Calculated density, band gap and Young's modulus of crystals that contain strontium

Using Quantum ESPRESSO with PBEsol, I calculated the density, band gap and Young's modulus of 11 crystals that contain strontium, and these are the values.

| crystal | structure | density (g/cm³) | band gap (eV) | Young's modulus (GPa) |
|---|---|---|---|---|
| SrSi2 | R-3m | 3.3 | 0.0 | 104 |
| Ba3Sr | Fm-3m | 3.7 | 0.0 | 15 |
| SrCrO3 | cubic perovskite | 5.8 | 0.0 | 286 |
| BaSr | CsCl type | 3.4 | 0.0 | 15 |
| Sr2N | R-3m | 3.7 | 0.0 | 29 |
| SrZn2N2 | P-3m1 | 6.2 | 0.6 | 205 |
| SrCaZnN2 | Cmcm | 4.3 | 0.9 | 105 |
| SrAl2Te4 | I422 | 4.9 | 1.3 | 43 |
| Sr4SO3 | Pm-3m | 4.5 | 2.6 | 121 |
| SrZrO3 | P4/mbm | 5.5 | 3.3 | 237 |
| BaSrF4 | P4/mmm | 4.7 | 6.5 | 77 |

Most crystals with a higher density also have a higher Young's modulus. SrAl2Te4 and SrCaZnN2 go against this. SrAl2Te4 has the higher density of the two (4.9 g/cm³ against 4.3 g/cm³), but its Young's modulus of 43 GPa is lower than the 105 GPa of SrCaZnN2. Taking the 3 crystals that contain oxygen separately, I get a mean Young's modulus of 215 GPa. The other crystals average 74 GPa.